**Calculated effective hole mass and formation energy of crystals of three elements**

For 15 crystals of three elements, the effective hole mass and formation energy given in the table were obtained from r2SCAN calculations performed with the unnamed plane-wave code.

```
crystal,hole mass (mₑ),formation energy (eV/atom)
YGa2N3 (P2_1/m),0.850,-0.74
Si4GeSn (P3m1),0.171,0.11
MgHg4S5 (I-4m2),0.171,-0.51
La2Hf2O7 (Fd-3m),0.750,-3.85
Mg2ZnO3 (P-3m1),1.110,-2.49
Sr3VO4 (Pm-3m),3.851,-2.58
CuBiO2 (R-3m),1.255,-0.88
Mg2Nb2O7 (C2/m),1.530,-2.93
Ga6As5P (P3m1),0.166,-0.45
AlSbO3 (cubic perovskite),0.309,-1.98
BeGeN2 (I-42d),0.525,-0.76
SrCa2As2 (P-3m1),0.614,-1.41
K5Sr2Sb3 (I4/mmm),0.696,-0.79
SrCaO2 (R-3m),0.888,-3.07
CsCd4P3 (R-3m),0.150,-0.30
```

- The formation energy is highest for Si4GeSn (0.11 eV/atom) and lowest for La2Hf2O7 (-3.85 eV/atom).
- The formation energy tends to decrease as the effective hole mass increases, so that crystals whose effective hole mass is larger mostly show a lower formation energy.
- This trend does not hold for every pair, however. Of YGa2N3 and AlSbO3, YGa2N3 has the larger effective hole mass (0.850 mₑ against 0.309 mₑ), yet its formation energy (-0.74 eV/atom) is higher than that of AlSbO3 (-1.98 eV/atom).
- A mean formation energy of -2.54 eV/atom is found for the 7 crystals that contain oxygen, against -0.61 eV/atom for the remaining crystals.